Computed lattice parameter c, mean nearest-neighbour distance and density of selected crystals of space group P-6m2 that contain nitrogen

Using r2SCAN+D3(BJ)+SOC in the unnamed code, I worked out the lattice parameter c, mean nearest-neighbour distance and density for 8 crystals of space group P-6m2 that contain nitrogen, and these calculated values make up the table below. The mean atomic mass was not calculated but simply worked out from each formula.

```
crystal	c (Å)	mean nearest-neighbour distance (Å)	mean atomic mass (u)	density (g/cm³)
AlBPN	6.87	1.82	20.69	2.329
AlBAsN	6.90	1.87	31.68	3.365
AlBSbN	6.61	1.99	43.39	4.228
TiMoN2	5.39	2.13	42.96	7.435
ZrMoN2	5.67	2.18	53.80	8.246
TaNb7N8	5.56	2.20	58.96	9.295
HfMoN2	5.58	2.18	75.61	11.778
Ta7NbN8	5.60	2.20	91.98	14.554
```

For AlBPN 1.82 Å, AlBAsN 1.87 Å, AlBSbN 1.99 Å, where one element moves down a group, each step gives a higher value of the mean nearest-neighbour distance. Broadly speaking, the density and the mean nearest-neighbour distance rise together, though there are some exceptions. HfMoN2 goes against this. Its density is higher than that of TaNb7N8 (11.778 g/cm³ against 9.295 g/cm³), yet its mean nearest-neighbour distance is smaller (2.18 Å against 2.20 Å). This type of calculation does not establish that every crystal listed can be made. Some of them exist only on paper.